Volume per atom and shear modulus of crystals of space group Pm

For 17 crystals of space group Pm the table gives volume per atom and shear modulus. The numbers were calculated with MACE-MPA-0, run in MACE.

```
crystal,volume per atom (Å³),shear modulus (GPa)
Mg3Zn4CdTe8,32.55,16
GeSnBiSb3Te8,31.70,10
AlIn2As3,27.38,24
Mg2In2HgBi,25.68,6
AlGaIn6P8,25.21,31
Si16Ge2SnPb,22.26,37
Si5Ge5C2,17.94,38
Al2GaInP2N2,16.22,39
Pd2PtIrSi2Ge2,15.62,58
CoPd3SiGe3,15.16,50
Ni3PtGe4,14.58,49
Ni2PtRuSi4,13.44,74
LiAgCO3,12.85,10
TaSiC2,12.28,62
HfTiMoN3,10.66,101
NbVCN,10.28,108
MnFe2NiB4,7.85,133
```

- Volume per atom and shear modulus roughly move against each other: where the volume per atom is larger, the shear modulus is mostly lower.
- Compare Si5Ge5C2 and LiAgCO3. The volume per atom of Si5Ge5C2 is larger (17.94 Å³ against 12.85 Å³), but its shear modulus is higher (38 GPa against 10 GPa).
- Mg3Zn4CdTe8 and Mg2In2HgBi likewise go against the tendency. Although Mg3Zn4CdTe8 has a larger volume per atom than Mg2In2HgBi (32.55 Å³ and 25.68 Å³), the shear modulus of Mg3Zn4CdTe8 is higher (16 GPa and 6 GPa).
- Averaged over the 3 crystals that contain nickel, the shear modulus is 85 GPa, against 42 GPa for the rest.
- The shear modulus spans from Mg2In2HgBi, at 6 GPa, to MnFe2NiB4, at 133 GPa.